**Crystals of space group R3m that contain germanium and their computed mean nearest-neighbour distance and formation energy**

For 13 crystals of space group R3m that contain germanium, we calculated mean nearest-neighbour distance and formation energy with LDA as implemented in CP2K, and the results are collected below. The mean atomic mass in the table is not a calculated result: it follows directly from the chemical formula.

| crystal | mean nearest-neighbour distance (Å) | mean atomic mass (u) | formation energy (eV/atom) |
|---|---|---|---|
| GeSnC3 | 1.7949 | 45.47 | 1.037 |
| GeSn3C6 | 1.8515 | 50.08 | 1.030 |
| Si2GeC2 | 1.9337 | 30.56 | 0.596 |
| CoNiSi2Ge2 | 2.2940 | 53.18 | -0.294 |
| Si3Ge | 2.3415 | 39.22 | 0.011 |
| SiGe5Sn2 | 2.4631 | 78.58 | 0.068 |
| Sc2GeTe2S2 | 2.5796 | 68.84 | -0.573 |
| HgGeSb2 | 2.6625 | 129.19 | 0.165 |
| Ga2Ge2Te5 | 2.7703 | 102.52 | -0.150 |
| ScGaGe2Te5 | 2.7851 | 99.77 | -0.423 |
| Ge4SnTe4Se | 2.8157 | 99.86 | -0.130 |
| GeBi2Te2S2 | 2.8497 | 115.70 | -0.252 |
| Ge2BiSbTe5 | 2.9361 | 123.78 | -0.097 |

There is a clear tendency in the table for a higher mean atomic mass to come with a larger mean nearest-neighbour distance. The tendency does not hold for HgGeSb2 and Ge4SnTe4Se. The mean atomic mass is 129.19 u for HgGeSb2 and 99.86 u for Ge4SnTe4Se, while the mean nearest-neighbour distance is 2.6625 Å and 2.8157 Å respectively, so the mean nearest-neighbour distance of HgGeSb2 is smaller. For the mean nearest-neighbour distance, the extremes are Ge2BiSbTe5 (2.9361 Å) and GeSnC3 (1.7949 Å).